Mean nearest-neighbour distance, elastic constant C44 and elastic constant C11 of crystals that contain gallium

For 7 crystals that contain gallium, the mean nearest-neighbour distance, elastic constant C44 and elastic constant C11 below were computed with PET-OMAD-S using UPET.

| crystal | structure | mean nearest-neighbour distance (Å) | C44 (GPa) | C11 (GPa) |
|---|---|---|---|---|
| AlGa2As2P | P3m1 | 2.41 | 33.1 | 128 |
| AlGa5In2P8 | P3m1 | 2.39 | 32.3 | 127 |
| Al6GaBP8 | P-42m | 2.25 | 60.3 | 135 |
| AlGa4N5 | R3m | 1.93 | 88.2 | 348 |
| GaIn3Sb4 | P-43m | 2.73 | 28.3 | 61 |
| NaGaS2 | I-42d | 2.40 | 20.4 | 76 |
| Ga2PN | P-4m2 | 2.10 | 79.0 | 224 |

The elastic constant C44 mostly rises with the elastic constant C11: a higher elastic constant C11 tends to come with a higher elastic constant C44. The trend fails for NaGaS2 against GaIn3Sb4. With the higher elastic constant C11 (76 GPa against 61 GPa), NaGaS2 has the lower elastic constant C44 (20.4 GPa against 28.3 GPa). The highest elastic constant C44 belongs to AlGa4N5 (88.2 GPa), the lowest to NaGaS2 (20.4 GPa).